Here we give the band gap, electron affinity and ionisation energy of 12 films with (11-20) faces that contain sulfur. The values come from r2SCAN calculations in VASP 6.6.1.

| crystal | crystal structure | film | band gap (eV) | electron affinity (eV) | ionisation energy (eV) |
|---|---|---|---|---|---|
| ZnPbS2(11-20) | R3m | 7.8 Å | 2.015 | 3.31 | 5.32 |
| Zr2HfS6(11-20) | P-3m1 | 9.4 Å | 0.530 | 4.87 | 5.41 |
| CdZnS2(11-20) | P3m1 | 7.9 Å | 2.601 | 3.77 | 6.38 |
| Cd2TeS(11-20) | R3m | 4.4 Å | 2.467 | 3.45 | 5.92 |
| MgZn4S5(11-20) | R3m | 7.8 Å | 3.258 | 3.15 | 6.41 |
| YTlS2(11-20) | R-3m | 4.0 Å | 2.900 | 2.81 | 5.70 |
| ZnHgSeS(11-20) | R3m | 8.1 Å | 1.549 | 4.36 | 5.91 |
| Zn3SeS2(11-20) | P3m1 | 5.8 Å | 2.727 | 3.41 | 6.14 |
| MgZn4SeS4(11-20) | R3m | 7.7 Å | 2.984 | 3.24 | 6.23 |
| Zn2BeSeS2(11-20) | P3m1 | 5.6 Å | 2.654 | 3.58 | 6.23 |
| Cd2HgS3(11-20) | P3m1 | 8.3 Å | 1.650 | 4.43 | 6.08 |
| MgPbSeS(11-20) | P-6m2 | 5.9 Å | 0.891 | 4.22 | 5.11 |

As a rule, the electron affinity is smaller where the band gap is larger. The rule does not always hold. ZnPbS2(11-20) and Zn2BeSeS2(11-20) are a counterexample. With 2.654 eV against 2.015 eV, Zn2BeSeS2(11-20) has the larger band gap. But its electron affinity is larger: 3.58 eV, against 3.31 eV for ZnPbS2(11-20). A further case does not fit either. For Cd2HgS3(11-20) the band gap is 1.650 eV, and for MgPbSeS(11-20) it is 0.891 eV. The band gap of Cd2HgS3(11-20) is therefore larger. Its electron affinity, however, is larger: 4.43 eV for Cd2HgS3(11-20) and 4.22 eV for MgPbSeS(11-20).